This page collects 10 crystals of space group C2 that contain phosphorus together with their density, estimated Vickers hardness and Poisson's ratio, which we calculated with PET-OMAD-S using UPET.

| crystal | density (g/cm³) | estimated Vickers hardness (GPa) | Poisson's ratio |
|---|---|---|---|
| Al2Ga4AsP2N3 | 4.64 | 9 | 0.274 |
| In2B2SbAs2P | 5.73 | 7 | 0.264 |
| Al2Ga4As3P2N | 4.52 | 7 | 0.271 |
| Al2Ga4As3P3 | 4.20 | 6 | 0.267 |
| Ga6SbAs2P3 | 4.88 | 6 | 0.256 |
| Al4GaInAs2P4 | 3.57 | 6 | 0.283 |
| Ga6Sb2AsP3 | 4.97 | 6 | 0.258 |
| In7As2P5 | 5.02 | 4 | 0.292 |
| AlIn4As3P2 | 4.96 | 4 | 0.296 |
| Al2In2SbAs2P | 4.67 | 4 | 0.292 |

The density ranges from 3.57 g/cm³ for Al4GaInAs2P4 up to 5.73 g/cm³ for In2B2SbAs2P. Knowing the density of a crystal here does not tell you much about its estimated Vickers hardness, since the two are not related in any obvious way. The 6 crystals that contain aluminium have a mean density of 4.43 g/cm³, while the others average 5.15 g/cm³.